For 9 films with (010) faces, I give the mean nearest-neighbour distance and surface energy below. These are calculated values, obtained with PET-OMat-S as implemented in UPET 0.3.1.

| crystal | crystal structure | film | mean nearest-neighbour distance (Å) | surface energy (J/m²) |
|---|---|---|---|---|
| Ta2O5(010) | Cmmm | 19.7 Å | 1.95 | 0.626 |
| IrBi2(010) | P2_1/c | 3.4 Å | 2.64 | 0.640 |
| AlCuAg2(010) | Cm | 8.9 Å | 2.57 | 1.135 |
| ZrHfN2(010) | Pmmn | 9.0 Å | 2.20 | 1.160 |
| YAlGe(010) | Cmcm | 20.6 Å | 2.82 | 1.160 |
| WSiGe(010) | Pmmn | 8.0 Å | 2.59 | 1.653 |
| AlGa2N3(010) | Imm2 | 14.2 Å | 1.91 | 1.748 |
| NiCu2Pt(010) | Cm | 4.0 Å | 2.48 | 1.915 |
| TiVCo2Si2(010) | P2_1/m | 7.3 Å | 2.29 | 2.643 |

The mean nearest-neighbour distance does not follow the surface energy in any clear way here. The largest mean nearest-neighbour distance in the table belongs to YAlGe(010), at 2.82 Å, and the smallest to AlGa2N3(010), at 1.91 Å.